Computed bulk modulus and lattice parameter a of crystals with the rock-salt structure

The table covers 10 crystals with the rock-salt structure. Their bulk modulus and lattice parameter a were not measured but calculated, using AM05 as implemented in VASP.

```
crystal,bulk modulus (GPa),a (Å)
NbN,334.5,4.4058
TaC,349.6,4.4348
NbC,322.8,4.4643
ScN,211.7,4.4726
HfN,293.5,4.4847
LaO,137.1,5.0953
LaN,127.7,5.2528
PbS,59.4,5.9219
NaBr,19.0,5.9995
SrS,50.5,6.0025
```

At the two ends of the range of bulk modulus stood TaC with 349.6 GPa and NaBr with 19.0 GPa. Where the lattice parameter a was larger, the bulk modulus was mostly lower. Not every pair followed it. TaC had a larger lattice parameter a than NbN (4.4348 Å against 4.4058 Å), but a bulk modulus of 349.6 GPa, which was higher than the 334.5 GPa of NbN. Although TaC and ScN were close in lattice parameter a, at 4.4348 Å and 4.4726 Å, their bulk moduli of 349.6 GPa and 211.7 GPa were clearly apart.